For 12 crystals of space group R3m, the minimum direct gaps were calculated with PBE. The calculations were run in ABINIT, and the results are collected in the table. All structures had been relaxed beforehand, with PBEsol. Mean atomic masses are taken from the formulas and are not results of the calculations.

| crystal | mean atomic mass (u) | minimum direct gap (eV) |
|---|---|---|
| SrMgSO | 40 | 2.38 |
| Y2ScInN4 | 49 | 1.50 |
| Si4SnC5 | 29 | 2.64 |
| Mg2SeS | 40 | 2.75 |
| Al2B3N5 | 16 | 3.67 |
| B2PN | 17 | 1.39 |
| MgZnSeS | 50 | 1.01 |
| RbLuAsI | 116 | 2.07 |
| AlGa2InAs4 | 73 | 0.25 |
| MgScGaO4 | 29 | 3.40 |
| ScInCdO4 | 48 | 1.38 |
| CdPb3Se3S | 125 | 0.43 |

When the crystals are compared by minimum direct gap, those with the larger values are mostly found to have a lower mean atomic mass. This does not hold for every pair. Mg2SeS has a larger minimum direct gap than B2PN (2.75 eV against 1.39 eV), but a higher mean atomic mass (40 u against 17 u). Among the listed crystals, the minimum direct gap is largest for Al2B3N5, at 3.67 eV, and smallest for AlGa2InAs4, at 0.25 eV.

It should be kept in mind that some of these crystals exist only on paper. Calculations of this kind do not establish whether they can be made.